## Change in volume per atom and distance to the site's neighbours for a set of chlorine-doped crystals

This table summarizes change in volume per atom and distance to the site's neighbours of 17 chlorine-doped crystals, as computed at the MACE-MPA-0 level with MACE 0.3.16.

```
crystal     crystal structure                                                                 defect  change in volume (%)  mean distance to neighbours (Å)
BaBe3O4                 P-62c                                             Cl-doped, cell of 64 atoms                   2.2                             2.08
RbTlO                  P4/nmm                                             Cl-doped, cell of 24 atoms                   5.0                             2.89
KLaTi2O6                 Amm2                                             Cl-doped, cell of 30 atoms                   6.3                             2.37
ZnCdHgS3                   Cm                                             Cl-doped, cell of 36 atoms                   0.6                             2.79
BaO                 rock salt                                             Cl-doped, cell of 32 atoms                   4.2                             3.04
Mg6TeSe3S2               P3m1                                             Cl-doped, cell of 48 atoms                  -0.5                             2.81
TiNbInC                 P-6m2                                             Cl-doped, cell of 32 atoms                   2.0                             2.40
ZrO2                   rutile                                             Cl-doped, cell of 24 atoms                   3.2                             2.55
BaZrO3               P6_3/mmc                                             Cl-doped, cell of 30 atoms                   2.9                             2.92
ZnCd5Se3S3               P3m1                                             Cl-doped, cell of 36 atoms                   1.2                             2.85
AlInCdO4                  R3m                                             Cl-doped, cell of 28 atoms                   3.3                             2.43
TiO2                   P6_222                                             Cl-doped, cell of 27 atoms                   2.9                             2.39
Al2O3                     R-3                                             Cl-doped, cell of 40 atoms                   3.8                             2.34
MnSe                     Immm    Cl-doped, +2% biaxial strain in the (11-20) plane, cell of 36 atoms                   0.2                             2.82
Zr4HfC2N3                 R3m                                             Cl-doped, cell of 30 atoms                   2.8                             2.57
Zn2CdSe3                 P3m1                                             Cl-doped, cell of 24 atoms                   0.4                             2.67
La2O3                    C2/m  Cl-doped, −2.4% biaxial strain in the (10-10) plane, cell of 40 atoms                   3.6                             2.79
```

We see no systematic dependence of distance to the site's neighbours on change in volume per atom here. We find the smallest distance to the site's neighbours for Cl-doped BaBe3O4, 2.08 Å, and the largest for Cl-doped BaO, 3.04 Å.